Minimum optical phonon frequency, density, mean nearest-neighbour distance and bulk modulus of crystals of space group P4/mbm

The following table contains calculated values: the minimum optical phonon frequency, density, mean nearest-neighbour distance and bulk modulus of 13 crystals of space group P4/mbm, obtained with PET-OMat-S in UPET 0.3.1.

```
crystal   min. optical phonon at Γ (cm⁻¹)  density (g/cm³)  mean nearest-neighbour distance (Å)  bulk modulus (GPa)
Ti2CrB2                            179.91            5.248                                2.125               215.3
Zr2WSi2                            104.45            8.201                                2.570               164.4
Zr2TaSi2                           100.14            7.862                                2.594               153.0
Ti2IrSi2                            77.03            7.739                                2.473               177.1
Li3Ge2                              66.80            3.249                                2.640                34.1
Sc2Al2Sn                            57.59            4.185                                2.735                71.1
Lu2Pd2Sn                            52.76           10.731                                2.852                91.3
Sc2Ag2Sn                            50.05            6.712                                2.861                77.7
La2Ni2Sn                            36.10            7.577                                2.812                67.1
Lu2AgGe2                            32.53            9.684                                2.718                82.9
NaScI2N2                            26.37            3.232                                2.307                27.5
Ge2Sn3                              24.86            6.747                                3.033                49.1
KScI2N2                            -59.18            3.218                                2.347                25.6
```

In general, a higher bulk modulus goes together with a higher minimum optical phonon frequency. Not every pair follows this pattern. For Lu2AgGe2 the bulk modulus is 82.9 GPa and for Li3Ge2 it is 34.1 GPa, so Lu2AgGe2 has the higher bulk modulus, yet the minimum optical phonon frequency of Lu2AgGe2, 32.53 cm⁻¹, is lower than the 66.80 cm⁻¹ of Li3Ge2. The bulk modulus is highest for Ti2CrB2, at 215.3 GPa, and lowest for KScI2N2, at 25.6 GPa. Of the crystals in the table, 3 contain silicon. Their mean bulk modulus is 164.8 GPa, and that of the others 74.2 GPa.

In the table of phonon frequencies, a negative value denotes an imaginary frequency. Its presence means that the structure is not stable in this form.